Substitution energy, distance to the site's neighbours, change in volume per atom and density of states near the Fermi level of sulfur-doped crystals, a worked exercise

Consider the following 7 sulfur-doped crystals. Their substitution energy, distance to the site's neighbours, change in volume per atom and density of states near the Fermi level were calculated using VASP 6.6.1 at the PBEsol level, and the results are given in the table.

```
crystal,crystal structure,defect,substitution energy (eV),mean distance to neighbours (Å),change in volume (%),DOS within 0.4 eV of the Fermi level (states/eV per atom)
Ti2MoCN2,P-6m2,"S-doped, cell of 24 atoms",1.723,2.31,4.0,0.559
SiC,Pmm2,"S-doped, cell of 48 atoms",0.779,1.99,3.6,0.164
VC,rock salt,"S-doped, cell of 32 atoms",0.303,2.28,3.5,0.487
CaCuP,P6_3/mmc,"S-doped, cell of 24 atoms",-0.090,2.35,0.2,0.316
GaIn2Te3,P-3m1,"S-doped, cell of 24 atoms",-0.092,2.91,-2.3,0.410
ZnSiBiAs,R3m,"S-doped, cell of 28 atoms",-0.367,2.40,-0.1,0.133
In2SbN,P-4m2,"S-doped, cell of 32 atoms",-1.699,2.74,3.5,0.371
```

At one end of the range of distances to the site's neighbours stands S-doped GaIn2Te3, with 2.91 Å. At the other end is S-doped SiC, with 1.99 Å. Crystals with a higher substitution energy tend, on the whole, to have a smaller distance to the site's neighbours. Compare S-doped Ti2MoCN2 with S-doped SiC. The substitution energy of S-doped Ti2MoCN2 is higher (1.723 eV against 0.779 eV), while its distance to the site's neighbours is larger (2.31 Å against 1.99 Å).

Defect energies here refer to neutral defects, with atoms exchanged with the pure elements.